Exercise: product of resistivity and mean free path, maximum zone-centre phonon frequency without LO shift, density of states near the Fermi level and Drude plasma energy for a set of crystals that contain silver

We calculated the product of resistivity and mean free path, maximum zone-centre phonon frequency without LO shift, density of states near the Fermi level and Drude plasma energy for 6 crystals that contain silver with PBEsol in the unnamed code. The results are given in the table.

```
crystal   structure  resistivity × mean free path (×10⁻¹⁶ Ω m²)  max. phonon at Γ, no LO shift (cm⁻¹)  DOS within 0.2 eV of the Fermi level (states/eV per atom)  Drude plasma energy (eV)
InCu2Ag       P-6m2                                         9.1                                270.35                                                       0.34                     7.878
TiCu2Ag       I-4m2                                        11.0                                259.73                                                       0.82                     3.888
Cu2AgRu      P4/mmm                                         9.8                                240.59                                                       0.61                     5.534
NiAg3         P-6m2                                         9.1                                230.07                                                       0.59                     5.975
Nb3Ag    Cu3Au type                                         5.9                                225.10                                                       1.27                     6.345
CuAg2Rh      P4/mmm                                         7.8                                217.39                                                       0.84                     5.915
```

When the crystals were compared by density of states near the Fermi level and by maximum zone-centre phonon frequency without LO shift, a higher density of states near the Fermi level was mostly matched by a lower maximum zone-centre phonon frequency without LO shift. This did not hold for TiCu2Ag and NiAg3. Although the density of states near the Fermi level was higher for TiCu2Ag (0.82 states/eV per atom) than for NiAg3 (0.59 states/eV per atom), the maximum zone-centre phonon frequency without LO shift of TiCu2Ag (259.73 cm⁻¹) was higher than that of NiAg3 (230.07 cm⁻¹). The highest maximum zone-centre phonon frequency without LO shift in the table belonged to InCu2Ag, at 270.35 cm⁻¹, while CuAg2Rh had the lowest maximum zone-centre phonon frequency without LO shift, at 217.39 cm⁻¹.